**Band gap and ionisation energy for a set of films with (001) faces that contain nitrogen**

For 12 films with (001) faces that contain nitrogen we computed the band gap and ionisation energy at the HSE06@PBE level in GPAW. The results are given in the following table. Before these calculations, all structures were relaxed with PBEsol.

| crystal | crystal structure | film | band gap (eV) | ionisation energy (eV) |
|---|---|---|---|---|
| Ca3AsN(001) | Pnma | 6.6 Å | 1.13 | 2.6 |
| LiMgN(001) | Pnma | 10.0 Å | 1.28 | 3.6 |
| YN(001) | rock salt | 12.1 Å | 1.30 | 3.9 |
| GaN(001) | – | 8 Å, Ga at the surface | 1.37 | 5.4 |
| Ta2SbN5(001) | – | 10 Å, Sb at the surface | 1.48 | 5.7 |
| ZrNF(001) | P2_1/c | 7.9 Å | 2.39 | 3.6 |
| Ta3N5(001) | Cmcm | 15.4 Å | 2.41 | 5.4 |
| BaSiN2(001) | Cmce | 7.6 Å | 2.84 | 3.9 |
| TaNO(001) | C2/m | 12.8 Å | 2.91 | 6.8 |
| SiGeN2O(001) | P2_1 | 14.4 Å | 4.23 | 7.5 |
| Si2GeN4(001) | P2_1/m | 13.6 Å | 4.45 | 8.0 |
| CsCNO(001) | Pnma | 11.2 Å | 5.68 | 6.6 |

The band gap is largest for CsCNO(001) (5.68 eV) and smallest for Ca3AsN(001) (1.13 eV). As a rule of thumb for this table, the larger the band gap, the higher the ionisation energy, although the trend is not strict. For BaSiN2(001) against Ta2SbN5(001) it works the other way: the larger band gap belongs to BaSiN2(001) (2.84 eV against 1.48 eV), but the ionisation energy of BaSiN2(001) is lower (3.9 eV against 5.7 eV). The same happens with ZrNF(001) and YN(001). The band gap of ZrNF(001), at 2.39 eV, is larger than the 1.30 eV of YN(001), but the ionisation energy of ZrNF(001) is lower, at 3.6 eV against 3.9 eV.